For this table I ran VASP 6.6.1 with PBEsol on 7 bismuth-doped crystals and took their substitution energy, maximum gap near the Fermi level and change in volume per atom from the output.

<table>
<tr><th>crystal</th><th>crystal structure</th><th>defect</th><th>substitution energy (eV)</th><th>max. gap near the Fermi level (eV)</th><th>change in volume (%)</th></tr>
<tr><td>BaAg2SnS4</td><td>I222</td><td>Bi-doped, cell of 32 atoms</td><td>1.3</td><td>0.28</td><td>0.18</td></tr>
<tr><td>CdTe</td><td>wurtzite</td><td>Bi-doped, cell of 36 atoms</td><td>1.9</td><td>0.41</td><td>0.27</td></tr>
<tr><td>Mg3Ag2Te4</td><td>P-43m</td><td>Bi-doped, cell of 36 atoms</td><td>2.1</td><td>0.56</td><td>0.14</td></tr>
<tr><td>Sr2ZnN2</td><td>I4/mmm</td><td>Bi-doped, cell of 25 atoms</td><td>3.0</td><td>0.24</td><td>-0.99</td></tr>
<tr><td>K2Se</td><td>I4/mmm</td><td>Bi-doped, +1.5% biaxial strain in the (001) plane, cell of 24 atoms</td><td>3.1</td><td>1.01</td><td>2.14</td></tr>
<tr><td>SiGeO4</td><td>C222_1</td><td>Bi-doped, cell of 24 atoms</td><td>3.4</td><td>3.17</td><td>7.52</td></tr>
<tr><td>ZrHfGe2O8</td><td>I-4</td><td>Bi-doped, cell of 24 atoms</td><td>3.7</td><td>2.24</td><td>5.60</td></tr>
</table>

As far as I can see, change in volume per atom and maximum gap near the Fermi level tend to rise together here. One case that goes against this is Bi-doped BaAg2SnS4 and Bi-doped Mg3Ag2Te4: Bi-doped BaAg2SnS4 has the larger change in volume per atom of the two (0.18 % against 0.14 %), yet its maximum gap near the Fermi level of 0.28 eV is smaller than the 0.56 eV of Bi-doped Mg3Ag2Te4. These are neutral defects, with energies referred to the pure elements for the atoms added or removed.